Computed minimum direct gap, ionisation energy and electron affinity for single layers that contain sulfur

So we have 7 single layers that contain sulfur. For each, the table shows the minimum direct gap, ionisation energy and electron affinity, calculated with revPBE. The code was GPAW. The geometries here were relaxed with PBE first. These calculations used them as they were.

| crystal | minimum direct gap (eV) | ionisation energy (eV) | electron affinity (eV) |
|---|---|---|---|
| GeSnSe2S2 | 0.45 | 5.8 | 5.5 |
| ZrPtS4 | 1.08 | 6.0 | 5.2 |
| Sc2Bi2Te2SeS3 | 0.96 | 5.8 | 5.0 |
| Mg2GeSe6S | 1.52 | 6.0 | 4.5 |
| Re2WS6 | 0.56 | 4.5 | 4.2 |
| WMo2S6 | 1.70 | 5.7 | 4.1 |
| GeS | 1.92 | 5.0 | 3.2 |

Now compare the electron affinity with the minimum direct gap. A larger electron affinity mostly comes with a smaller minimum direct gap. The trend isn't perfect. Compare ZrPtS4 with Re2WS6. Electron affinity: 5.2 eV and 4.2 eV. Minimum direct gap: 1.08 eV and 0.56 eV. So ZrPtS4 has the larger electron affinity, but its minimum direct gap is larger. The minimum direct gap runs from 0.45 eV for GeSnSe2S2 up to 1.92 eV for GeS.